Results for crystals that contain nitrogen: effective electron mass, volume per atom and minimum direct gap

This table holds effective electron mass, volume per atom and minimum direct gap of 13 crystals that contain nitrogen, all worked out by calculation in VASP with PBE.

```
crystal             electron mass (mₑ)  volume per atom (Å³)  minimum direct gap (eV)
Al6PN5 (Cm)                        0.3                 12.01                     0.66
ZrSiGe4N8 (C2/m)                   0.2                 10.65                     0.75
InBN2 (P3m1)                       0.2                 10.74                     0.77
Be2InN2Cl (P-6m2)                  0.3                 11.36                     0.85
YScInN3 (Pmmm)                     0.3                 13.17                     1.04
Ta3N5 (Cmcm)                       0.4                 13.02                     1.46
Hf2GeN4 (P2_1/m)                   0.4                 14.93                     1.54
NaAuC2N2 (R-3)                     0.3                 18.47                     1.81
La3Si2N3O4 (I-4m2)                 0.5                 12.03                     1.88
ScGa5N6 (Cm)                       0.2                 12.24                     1.98
La4N2O3 (Pnnm)                     0.7                 17.72                     2.30
LiAlSi2N4 (I-4)                    0.4                  9.82                     3.64
AlB3N4 (R3m)                       0.5                  7.09                     3.98
```

The effective electron mass and the volume per atom appear unrelated across this table.